Here I collect 10 crystals of space group P-62m together with their mean nearest-neighbour distance, Poisson's ratio and Debye temperature. All values come from my own PBE calculations in VASP 6.6.1.

```
crystal     mean nearest-neighbour distance (Å)  Poisson's ratio  elastic Debye temperature (K)
Li5Zn                                     2.827           0.3093                          300.6
Mg6Te3Se2S                                2.791           0.3108                          272.1
LiZn5                                     2.701           0.2696                          313.8
Mg4PBr5                                   2.580           0.3353                          200.5
TaAs                                      2.539           0.3632                          243.8
NaS                                       2.523           0.2940                          296.5
Mg4PCl5                                   2.507           0.3347                          282.4
TaP                                       2.439           0.3435                          305.4
Zn5TeC2                                   2.115           0.3097                          299.1
TaN                                       2.094           0.2525                          527.1
```

As a rough rule, the higher the Poisson's ratio, the lower the Debye temperature, with some exceptions. Not every pair fits. For TaP and Mg6Te3Se2S the Poisson's ratio is 0.3435 and 0.3108, the Debye temperature 305.4 K and 272.1 K, so TaP has the higher Debye temperature in spite of its higher Poisson's ratio. Among the 3 crystals that contain tantalum, the Debye temperature averages 358.8 K. Among the others it averages 280.7 K. Down the group, the Debye temperature goes down without a break: TaN 527.1 K, TaP 305.4 K, TaAs 243.8 K. Of the crystals in the table, TaN has the highest Debye temperature (527.1 K) and Mg4PBr5 the lowest (200.5 K).